Below are the volume per atom and density of states near the Fermi level of 13 crystals of space group Cm. Each value comes from an r2SCAN calculation carried out in GPAW 26.7.0.

<table>
<tr><th>crystal</th><th>volume per atom (Å³)</th><th>DOS within 0.2 eV of the Fermi level (states/eV per atom)</th></tr>
<tr><td>Cu5Mo</td><td>12.4</td><td>0.564</td></tr>
<tr><td>Co3RuSi2Ge2</td><td>13.0</td><td>0.559</td></tr>
<tr><td>TiAl4Co2</td><td>13.3</td><td>0.552</td></tr>
<tr><td>TaNbAs2</td><td>17.5</td><td>0.505</td></tr>
<tr><td>NbMoAs4</td><td>17.6</td><td>0.466</td></tr>
<tr><td>Hf5Se3S</td><td>20.8</td><td>0.437</td></tr>
<tr><td>TiWN</td><td>12.0</td><td>0.337</td></tr>
<tr><td>Al2Co4Si3Ge</td><td>12.4</td><td>0.299</td></tr>
<tr><td>GeSn2Pb3</td><td>36.0</td><td>0.161</td></tr>
<tr><td>CdCu2SiSeO3</td><td>14.0</td><td>0.143</td></tr>
<tr><td>W3Si4Ge2</td><td>14.0</td><td>0.087</td></tr>
<tr><td>W3Si5Ge</td><td>13.7</td><td>0.077</td></tr>
<tr><td>TaNb2N3</td><td>10.8</td><td>0.056</td></tr>
</table>

The volume per atom ranges from 10.8 Å³ for TaNb2N3 up to 36.0 Å³ for GeSn2Pb3. For these crystals, there is no evident connection between the density of states near the Fermi level and the volume per atom.

These results say nothing about whether every crystal listed can be synthesised, and some are known only as computed structures.